## A table of crystals that contain carbon with maximum zone-centre phonon frequency without LO shift, formation energy and minimum optical phonon frequency

This table lists 8 crystals that contain carbon. For each one it gives the maximum zone-centre phonon frequency without LO shift, formation energy and minimum optical phonon frequency. All values were calculated with PET-MAD-S 1.6 in UPET 0.3.1.

| crystal | structure | max. phonon at Γ, no LO shift (cm⁻¹) | formation energy (eV/atom) | min. optical phonon at Γ (cm⁻¹) |
|---|---|---|---|---|
| Ag6SeC | P-6m2 | 510.63 | 0.653 | -199 |
| GeSn6C9 | R3m | 1204.67 | 1.035 | -198 |
| Si2Ge5C3 | Cm | 1043.12 | 0.674 | -71 |
| Lu3TlC | Pm-3m | 425.87 | -0.654 | 80 |
| Si5Ge2C3 | I-4m2 | 738.53 | 0.180 | 101 |
| BeGeTeC | I2_12_12_1 | 609.53 | 0.378 | 108 |
| TiRuCN | R3m | 631.60 | -0.589 | 128 |
| Sc3AlC | Pm-3m | 494.21 | -0.716 | 203 |

Which crystal has the highest minimum optical phonon frequency? That's Sc3AlC, at 203 cm⁻¹. The lowest belongs to Ag6SeC, at -199 cm⁻¹. Put the minimum optical phonon frequency next to the formation energy. Mostly, when one goes up, the other goes down. But look at BeGeTeC and Lu3TlC. BeGeTeC has the higher minimum optical phonon frequency, 108 cm⁻¹ against 80 cm⁻¹. Yet its formation energy is higher: 0.378 eV/atom against -0.654 eV/atom. Here are the phonon frequencies. Watch for negative values. Each one marks an imaginary frequency. That tells us this form of the structure is not stable.